# Computed density of states near the Fermi level and density for crystals that contain tantalum

Here we compare 7 crystals that contain tantalum by their density of states near the Fermi level and density. Every value comes from a PBEsol calculation in GPAW 26.7.0.

\begin{tabular}{lrr}
\hline
crystal & DOS within 0.2 eV of the Fermi level (states/eV per atom) & density (g/cm³) \\
\hline
TaNb3Bi2As2 (Cm) & 0.3 & 10.859 \\
HfTa2SiC4 (P3m1) & 0.5 & 9.551 \\
TaCr2WP4 (Amm2) & 0.4 & 9.121 \\
TaAs (zinc blende) & 1.1 & 8.986 \\
ScTaB2 (Pmn2\_1) & 0.5 & 8.687 \\
Ta2MoSi5Ge (Cm) & 0.2 & 8.639 \\
TaSi3SnC3 (P3m1) & 0.5 & 6.340 \\
\hline
\end{tabular}

This set of crystals reveals no clear connection between the density of states near the Fermi level and the density. The density ranges from 6.340 g/cm³ for TaSi3SnC3 up to 10.859 g/cm³ for TaNb3Bi2As2. On average, the density comes to 8.177 g/cm³ for the 3 crystals that contain silicon and to 9.413 g/cm³ for the rest.